Calculated maximum zone-centre phonon frequency without LO shift and density of crystals that contain germanium

This page collects calculated maximum zone-centre phonon frequency without LO shift and density for 10 crystals that contain germanium. The calculations used Tersoff as implemented in LAMMPS. The column for mean atomic mass is taken from the formula of each crystal rather than calculated.

```
crystal,"max. phonon at Γ, no LO shift (cm⁻¹)",mean atomic mass (u),density (g/cm³)
SiGe9 (I-4m2),432,68.2,5.07
SiGe5 (I-4m2),433,65.2,4.89
SiGe (P6_3/mmc),502,50.4,3.93
SiGe (zinc blende),447,50.4,3.93
SiGe (Pmm2),503,50.4,3.93
SiGe (P-6m2),507,50.4,3.93
SiGe (Ama2),497,50.4,3.93
Si5Ge3 (Cmm2),515,44.8,3.55
Si2Ge (Imma),531,42.9,3.42
Si5Ge (Pmma),531,35.5,2.89
```

Crystals with a higher maximum zone-centre phonon frequency without LO shift mostly have a lower density.